For 8 crystals that contain tellurium, the elastic constant C12, elastic constant C13 and mean nearest-neighbour distance below were calculated with MACE-MPA-0 in MACE.

| crystal | structure | C12 (GPa) | C13 (GPa) | mean nearest-neighbour distance (Å) |
|---|---|---|---|---|
| Be2Cd2TeS3 | P3m1 | 36.73 | 48 | 2.30 |
| Zn5HgTeS5 | P3m1 | 43.64 | 41 | 2.41 |
| Zn6TeSe3S2 | P3m1 | 43.37 | 33 | 2.44 |
| Zn2AlCuTe4 | I-42m | 36.91 | 37 | 2.64 |
| Cd6TeSe4S | P3m1 | 32.76 | 26 | 2.69 |
| Pt3SnTe8 | P-3m1 | 44.47 | 40 | 2.75 |
| TaNbTe8 | P422 | 30.68 | 17 | 2.89 |
| Cd2Sn2Te3Se | P4/mmm | 34.17 | 21 | 3.04 |

Cd2Sn2Te3Se has the largest mean nearest-neighbour distance in the table (3.04 Å), and Be2Cd2TeS3 has the smallest (2.30 Å). As a rule, a higher elastic constant C13 goes with a smaller mean nearest-neighbour distance in this table. One exception: Pt3SnTe8 has a higher elastic constant C13 than Zn6TeSe3S2 (40 GPa against 33 GPa), while its mean nearest-neighbour distance is larger (2.75 Å against 2.44 Å). Calculations of this kind do not show whether all of these crystals can be made, and some exist only on paper.